Values of mean nearest-neighbour distance and band gap were computed with LDA in Quantum ESPRESSO 7.5 for 6 sheets that contain boron. They are listed below.

```
crystal          form  mean nearest-neighbour distance (Å)  band gap (eV)
BN           2 layers                               1.4380          4.321
AlBN2    single layer                               1.5256          3.325
B2AsN    single layer                               1.5850          1.112
B2TeC        2 layers                               1.7831          0.000
BP           2 layers                               1.8368          0.277
BAs          5 layers                               1.9347          0.000
```

There is a tendency for the mean nearest-neighbour distance to be smaller in crystals whose band gap is larger. One exception is BP. Its band gap is larger than that of B2TeC (0.277 eV against 0.000 eV), but its mean nearest-neighbour distance, 1.8368 Å, is larger than that of B2TeC, 1.7831 Å. Separating the 3 crystals that contain nitrogen from the others gives mean band gaps of 2.919 eV and 0.092 eV, respectively.